### Values of work function and surface energy in films that contain nitrogen

Calculations with PBE, run in CP2K, provide the work function and surface energy of the 16 films that contain nitrogen below.

| crystal | crystal structure | film | work function (eV) | surface energy (J/m²) |
|---|---|---|---|---|
| V2N(110) | I4_1/amd | 7.0 Å | 3.61 | 2.7 |
| Mo2N(10-11) | R-3m | 9.8 Å | 3.98 | 2.3 |
| TaN(11-20) | WC type | 8.8 Å | 4.51 | 3.2 |
| Zr2HfTi2N5(110) | I4/mmm | 8.9 Å | 2.34 | 1.3 |
| ScAlN2(11-20) | R-3m | 4.6 Å | 3.64 | 2.9 |
| NbMoCN(11-20) | P3m1 | 5.9 Å | 3.73 | 2.3 |
| Ta3CN2(010) | Amm2 | 18.5 Å | 4.51 | 3.1 |
| WN2(11-20) | P6_3/mmc | 4.4 Å | 3.84 | 3.3 |
| VRuN(100) | I-4m2 | 6.1 Å | 4.20 | 1.5 |
| ScTiCN(11-20) | R3m | 4.7 Å | 3.89 | 3.0 |
| HfTiCN(110) | P4/mmm | 4.4 Å | 2.87 | 1.7 |
| TiMoN2(10-10) | P-3m1 | 4.9 Å | 4.29 | 1.8 |
| LuN(001) | rock salt | 11.9 Å | 3.11 | 1.1 |
| WN(10-10) | wurtzite | 7.5 Å | 4.42 | 1.3 |
| Sc4AlN5(100) | C2/m | 18.2 Å | 3.15 | 3.3 |
| TaNbN2(11-20) | P-6m2 | 6.0 Å | 3.94 | 2.5 |

The 3 crystals that contain scandium have a mean surface energy of 3.1 J/m², the others a mean of 2.2 J/m². No clear pattern connects the surface energies in this table with the work functions.